The 13 point defects in crystals that contain zinc in the table below were treated with PBEsol in Quantum ESPRESSO 7.5, and their calculated maximum gap near the Fermi level, substitution energy and maximum atomic spin moment are listed.

| crystal | crystal structure | defect | max. gap near the Fermi level (eV) | substitution energy (eV) | max. spin moment of an atom (μB) |
|---|---|---|---|---|---|
| ScZnGaO4 | R3m | Cd-doped, cell of 28 atoms | 2.0 | 7.96 | 0.127 |
| ZnCdSiO4 | I2_12_12_1 | In-doped, cell of 28 atoms | 1.6 | 6.84 | 0.169 |
| Mg5ZnO6 | C2/m | N-doped, cell of 24 atoms | 2.8 | 5.22 | 0.441 |
| VZn2AsO7 | Cm | N-doped, cell of 33 atoms | 1.6 | 4.70 | 0.509 |
| ZnIn4CdO8 | F-43m | N-doped, cell of 28 atoms | 0.5 | 4.68 | 0.462 |
| ZnGa4CdO8 | F-43m | Ni-doped, cell of 28 atoms | 0.6 | 3.12 | 0.730 |
| Na6ZnSe4 | P6_3mc | P-doped, cell of 44 atoms | 1.3 | 2.82 | 0.297 |
| ZnGeO3 | R3c | Cu-doped, cell of 40 atoms | 0.6 | 2.46 | 0.627 |
| ZnAl2O4 | Cmcm | Cu-doped, cell of 42 atoms | 2.3 | 2.14 | 0.605 |
| K4ZnAsP | R3m | Li-doped, cell of 28 atoms | 0.8 | 1.00 | 0.132 |
| ZnGa2O4 | spinel | Mn-doped, cell of 28 atoms | 0.8 | 0.47 | 3.859 |
| MgZnO2 | P3m1 | Mn-doped, +3% biaxial strain in the (0001) plane, cell of 36 atoms | 0.8 | 0.42 | 3.857 |
| HfZn2GeO6 | R3 | V-doped, cell of 40 atoms | 2.0 | -1.48 | 0.772 |

Crystals with a larger maximum atomic spin moment generally have a lower substitution energy. The comparison of N-doped VZn2AsO7 with Li-doped K4ZnAsP runs counter to this trend. Although N-doped VZn2AsO7 has the larger maximum atomic spin moment of the two (0.509 μB against 0.132 μB), its substitution energy is higher (4.70 eV against 1.00 eV). Cd-doped ScZnGaO4 shows the highest substitution energy (7.96 eV) and V-doped HfZn2GeO6 the lowest (-1.48 eV).